Each row of the table belongs to one of 16 point defects in crystals that contain arsenic and shows its distance to the site's neighbours, change in volume per atom and maximum gap near the Fermi level, as VASP calculates them with r2SCAN.

```
crystal	crystal structure	defect	mean distance to neighbours (Å)	change in volume (%)	max. gap near the Fermi level (eV)
B6AsP5	Cm	S-doped, cell of 24 atoms	2.01	-0.09	1.19
Al2AsP	P3m1	C-doped, cell of 48 atoms	2.03	-2.12	1.58
B5As2P3	Imm2	Ge-doped, cell of 30 atoms	2.07	0.99	1.23
Al4GaSb2As3	R3m	Si-doped, cell of 30 atoms	2.42	-1.97	0.28
Al3BAs4	R3m	Ga-doped, cell of 32 atoms	2.42	-0.07	0.63
K4ZnAs2	R-3m	Au-doped, cell of 28 atoms	2.43	0.03	0.87
GaAlAs2	Cm	25% Si	2.43	-0.31	0.91
Ga3As2P	Cm	Ge-doped, cell of 24 atoms	2.43	0.09	0.99
Ga2In3As3P2	R3m	11.1% Si	2.46	-0.47	0.39
Al2In3As3P2	Cm	11.1% S	2.54	-0.05	1.18
Al4In4AsP7	P2	S-doped, cell of 32 atoms	2.54	0.19	1.68
Al2In3As2P3	Cm	16.7% Si	2.56	0.71	1.24
AlGaSbAs	Pm	12.5% Ge	2.60	0.55	0.36
AlGa4As5	I-4	Sn-doped, cell of 40 atoms	2.62	2.28	0.96
Al7As5P2	R3m	Sn-doped, cell of 42 atoms	2.63	1.45	1.42
Al3InSb2AsP	Pmm2	Te-doped, cell of 32 atoms	2.79	2.11	0.88
```

The change in volume per atom and the distance to the site's neighbours tend to rise together: a larger change in volume per atom usually comes with a larger distance to the site's neighbours. The tendency does not hold for Ge-doped B5As2P3 and Ga2In3As3P2 with 11.1% Si. Although Ge-doped B5As2P3 has a larger change in volume per atom (0.99 % against -0.47 %), its distance to the site's neighbours is smaller than that of Ga2In3As3P2 with 11.1% Si (2.07 Å against 2.46 Å). Compare S-doped B6AsP5 with Si-doped Al4GaSb2As3 as well. Here the larger change in volume per atom belongs to S-doped B6AsP5 (-0.09 %, while Si-doped Al4GaSb2As3 has -1.97 %), and still S-doped B6AsP5 shows a smaller distance to the site's neighbours, namely 2.01 Å against 2.42 Å. The smallest change in volume per atom belongs to C-doped Al2AsP (-2.12 %), the largest change in volume per atom to Sn-doped AlGa4As5 (2.28 %).